**Computed electron affinity and ionisation energy of films that contain nitrogen**

Using VASP with r2SCAN, we computed the electron affinity and ionisation energy of 15 films that contain nitrogen. The results are listed in the table. Before these calculations, all structures had been relaxed with PBEsol.

```
crystal,crystal structure,film,electron affinity (eV),ionisation energy (eV)
Al5Ga2N7(110),–,"11 Å, Ga at the surface",3.30,6.189
AlB2PN2(100),Imm2,6.7 Å,4.05,4.135
Y2AlGaN4(010),Cm,5.2 Å,2.27,3.799
Ge3N4(0001),P6_3/m,6.2 Å,5.00,6.512
Sc2GaN3(010),Immm,8.9 Å,2.82,4.157
B3PN2(11-20),P3m1,5.5 Å,4.04,5.394
Li4NCl(11-20),R-3m,5.4 Å,1.34,3.028
TiMoN2O2(001),C2/m,12.6 Å,5.00,6.610
AlInSbN(11-20),P3m1,7.8 Å,4.58,4.718
InN(10-10),wurtzite,12.3 Å,4.90,5.265
Y2Sc3N5(010),Immm,9.3 Å,2.87,3.390
GaInSbN(11-20),P3m1,5.8 Å,4.63,4.755
SrZnNF(100),P4/nmm,7.3 Å,3.31,4.634
Al2PN(11-20),R3m,5.2 Å,4.25,5.400
Si2GeN4(010),P2_1/m,4.4 Å,5.12,6.098
```

- I found that a higher ionisation energy usually went together with a larger electron affinity.
- An exception to this was Al5Ga2N7(110): its ionisation energy (6.189 eV) was higher than that of AlInSbN(11-20) (4.718 eV), but its electron affinity (3.30 eV) was smaller than that of AlInSbN(11-20) (4.58 eV).
- Al5Ga2N7(110) (6.189 eV) and Si2GeN4(010) (6.098 eV) were nearly matched in ionisation energy, but not in electron affinity, where Al5Ga2N7(110) had 3.30 eV and Si2GeN4(010) had 5.12 eV.
- The largest electron affinity in the table was found for Si2GeN4(010), at 5.12 eV, while the smallest electron affinity was that of Li4NCl(11-20), at 1.34 eV.
- Splitting the table into the 3 crystals that contain indium and the rest gave a mean electron affinity of 4.70 eV for the first group and 3.61 eV for the second.